### Table of density of states near the Fermi level and elastic constant C11 for crystals of three elements

The table lists the calculated density of states near the Fermi level and elastic constant C11 of 10 crystals of three elements, obtained with PBEsol in VASP.

```
crystal	structure	DOS within 0.2 eV of the Fermi level (states/eV per atom)	C11 (GPa)
LiOsO3	R3c	0.541	285.7
In4C3N	Pm-3m	0.537	249.6
SrFe2As2	I4/mmm	0.560	192.5
KTaS3	cubic perovskite	0.352	187.8
LiAl2Pt	Heusler	0.240	178.0
Ga2NiPt	P4/mmm	0.456	169.3
Zr2NiAg	P4/mmm	1.067	140.7
Al4SbP3	R3m	0.049	127.6
Cd3SnS4	P4/mmm	0.120	114.8
BaAlGe	P-6m2	0.565	108.6
```

The elastic constant C11 ranges from 108.6 GPa for BaAlGe to 285.7 GPa for LiOsO3. Here elastic constant C11 gives no clear indication of density of states near the Fermi level. Crystals that contain aluminium, 3 in number, average an elastic constant C11 of 138.1 GPa, the others 191.5 GPa.